Listed here are minimum direct gap, ionisation energy and electron affinity for 14 films that contain oxygen. They were obtained from calculations with GPAW at the PBE0@PBE level. The crystal structures had been relaxed with PBEsol before these calculations.

```
crystal          crystal structure                    film  minimum direct gap (eV)  ionisation energy (eV)  electron affinity (eV)
Y2Si3N4O3(100)             P-42_1m                  11.4 Å                     3.65                    5.77                   2.153
NbNO(001)                   P2_1/c                   7.6 Å                     3.71                    7.88                   4.223
MgZn2O3(010)                  Imm2                  19.4 Å                     4.03                    8.08                   4.064
Ba2LaSbO6(010)                C2/m                   9.1 Å                     4.32                    6.69                   2.372
TaAgO3(11-20)                 R-3c                   8.2 Å                     4.35                    7.37                   3.060
Y2O3(0001)                    R-3c                  10.0 Å                     4.70                    5.20                   0.678
Nb2O5(100)                    Pmmn                   9.5 Å                     4.87                    7.87                   3.141
K2SBr2O5(11-20)                  –  12 Å, S at the surface                     5.30                    7.62                   2.473
Ta2O5(110)                    Cmmm                  11.0 Å                     5.45                    8.11                   3.244
SiGeO4(100)                P-42_1m                   8.6 Å                     5.65                   10.20                   4.550
LaTaSi2O8(100)               I-4m2                  10.3 Å                     5.76                    8.57                   2.876
ZrO2(100)                   P2_1/c                  15.2 Å                     6.08                    8.81                   2.736
YNbO4(001)                    P2/c                   7.9 Å                     6.44                    8.78                   2.450
HfSiO4(110)               I4_1/amd                   7.0 Å                     6.85                    9.53                   2.673
```

There is a tendency for the ionisation energy to be higher in crystals whose minimum direct gap is larger, with some exceptions. Y2O3(0001) and NbNO(001) do not follow this tendency. Y2O3(0001) has the larger minimum direct gap (4.70 eV against 3.71 eV), but its ionisation energy (5.20 eV) is lower than that of NbNO(001) (7.88 eV).

A further exception is K2SBr2O5(11-20). Its minimum direct gap is larger than that of MgZn2O3(010) (5.30 eV against 4.03 eV), yet its ionisation energy is lower (7.62 eV against 8.08 eV). The minimum direct gap ranges from 3.65 eV for Y2Si3N4O3(100) to 6.85 eV for HfSiO4(110).